Point defects in crystals that contain oxygen: change in volume per atom, gap between filled and empty levels and distance to the site's neighbours

For 10 point defects in crystals that contain oxygen I calculated change in volume per atom, gap between filled and empty levels and distance to the site's neighbours with r2SCAN. The runs were done in the unnamed code, and the results are in the table.

```json
[
  {"crystal": "YAlO3", "crystal structure": "Pnma", "defect": "8.33% P", "change in volume (%)": 9.1, "gap between filled and empty levels (eV)": 0.00, "mean distance to neighbours (Å)": 2.287},
  {"crystal": "BaZn2O3", "crystal structure": "Immm", "defect": "25% In", "change in volume (%)": 7.4, "gap between filled and empty levels (eV)": 0.00, "mean distance to neighbours (Å)": 2.202},
  {"crystal": "TaNO", "crystal structure": "P2_1/c", "defect": "12.5% P", "change in volume (%)": 5.7, "gap between filled and empty levels (eV)": 1.55, "mean distance to neighbours (Å)": 2.356},
  {"crystal": "SiO2", "crystal structure": "P4_2/mnm", "defect": "Zn-doped, cell of 24 atoms", "change in volume (%)": 3.9, "gap between filled and empty levels (eV)": 0.00, "mean distance to neighbours (Å)": 1.937},
  {"crystal": "Y2O3", "crystal structure": "P-3m1", "defect": "Se-doped, cell of 45 atoms", "change in volume (%)": 3.6, "gap between filled and empty levels (eV)": 4.03, "mean distance to neighbours (Å)": 2.751},
  {"crystal": "SrSnO3", "crystal structure": "Imma", "defect": "4.17% S", "change in volume (%)": 3.2, "gap between filled and empty levels (eV)": 2.14, "mean distance to neighbours (Å)": 2.367},
  {"crystal": "HfSiO4", "crystal structure": "I4_1/amd", "defect": "Zn-doped, cell of 48 atoms", "change in volume (%)": 1.5, "gap between filled and empty levels (eV)": 0.13, "mean distance to neighbours (Å)": 1.821},
  {"crystal": "LiNbO3", "crystal structure": "R3c", "defect": "25% Cu", "change in volume (%)": 1.4, "gap between filled and empty levels (eV)": 1.39, "mean distance to neighbours (Å)": 2.371},
  {"crystal": "Na2NiO2", "crystal structure": "Immm", "defect": "Cu-doped, cell of 35 atoms", "change in volume (%)": 0.9, "gap between filled and empty levels (eV)": 1.03, "mean distance to neighbours (Å)": 1.948},
  {"crystal": "La2O3", "crystal structure": "P-3m1", "defect": "Sc-doped, cell of 45 atoms", "change in volume (%)": -0.7, "gap between filled and empty levels (eV)": 4.21, "mean distance to neighbours (Å)": 2.556}
]
```

The distance to the site's neighbours of Se-doped Y2O3 is the largest in the set (2.751 Å), and that of Zn-doped HfSiO4 is the smallest (1.821 Å). Sorting by distance to the site's neighbours roughly sorts by gap between filled and empty levels as well, with a larger distance to the site's neighbours usually meaning a larger gap between filled and empty levels. YAlO3 with 8.33% P goes against this: its distance to the site's neighbours is larger than that of Zn-doped HfSiO4 (2.287 Å against 1.821 Å), yet its gap between filled and empty levels is smaller (0.00 eV against 0.13 eV).